# Table of volume per atom, Poisson's ratio and elastic constant C11 for crystals with the cubic perovskite structure

For 12 crystals with the cubic perovskite structure, we calculated the volume per atom, Poisson's ratio and elastic constant C11 with LDA in GPAW, and the results are gathered in the table below.

| crystal | volume per atom (Å³) | Poisson's ratio | C11 (GPa) |
|---|---|---|---|
| RbPbI3 | 45.9 | 0.33 | 50.51 |
| CsPbBr3 | 38.2 | 0.33 | 61.90 |
| CsPbCl3 | 33.4 | 0.34 | 71.35 |
| RbCaCl3 | 28.4 | 0.30 | 76.49 |
| CsSbO3 | 13.6 | 0.22 | 260.28 |
| BaGeO3 | 11.7 | 0.21 | 307.77 |
| BaSnO3 | 13.6 | 0.24 | 308.62 |
| YAlRh3 | 17.3 | 0.37 | 321.32 |
| SrGeO3 | 10.8 | 0.22 | 367.12 |
| CaGeO3 | 10.2 | 0.24 | 398.77 |
| SrHfO3 | 13.5 | 0.26 | 405.20 |
| TaClF3 | 12.7 | 0.37 | 450.06 |

Crystals with a larger volume per atom mostly have a lower elastic constant C11, although this is a tendency rather than a strict rule. Not every pair follows this. Although YAlRh3 has a larger volume per atom than BaGeO3 (17.3 Å³ against 11.7 Å³), its elastic constant C11 is higher (321.32 GPa against 307.77 GPa). We see the same kind of departure when comparing SrHfO3 with SrGeO3. Here SrHfO3 has the larger volume per atom, 13.5 Å³ as opposed to 10.8 Å³, and yet its elastic constant C11 (405.20 GPa) is higher than that of SrGeO3 (367.12 GPa). The 3 crystals that contain lead have a mean volume per atom of 39.2 Å³, while the others have a mean of 14.6 Å³. Consider CaGeO3 10.2 Å³, SrGeO3 10.8 Å³, BaGeO3 11.7 Å³. Here a single element is replaced by the one below it in the same group, and each time the volume per atom increases. The volume per atom ranges from 10.2 Å³ for CaGeO3 up to 45.9 Å³ for RbPbI3.

The volumes here come from LDA, which usually gives slightly smaller values than measurement and hence slightly higher densities.